In the table below, 12 crystals of space group P4mm are listed together with their refractive index and effective hole mass, which were calculated with PBE using VASP 6.6.1.

```
crystal,long-wavelength refractive index,hole mass (mₑ)
SrTi2SnO6,2.42,0.689
ZrTiSn2O6,2.50,0.541
BaSrTi2O6,2.43,1.276
PbTiO3,2.48,0.598
CaTi2PbO6,2.35,0.796
Sr2H2BrCl,1.91,0.864
SrZr2PbO6,2.30,0.636
NaSn2BiO6,2.18,1.074
ZrHfPb2O6,2.45,0.629
ZrTiGe2O6,2.39,0.717
Cs2Na2TeS,2.03,1.099
Sr2TiPbO6,2.29,1.530
```

Of the crystals listed, ZrTiSn2O6 has the highest refractive index, at 2.50, and Sr2H2BrCl the lowest, at 1.91. As a rule, the crystals with the higher refractive index are those with the smaller effective hole mass. This does not hold for BaSrTi2O6 and SrZr2PbO6. The refractive index of BaSrTi2O6 is higher (2.43 against 2.30), but its effective hole mass is larger (1.276 mₑ against 0.636 mₑ). Averaged over the 7 crystals that contain titanium, the refractive index is 2.41, and averaged over the others, 2.17.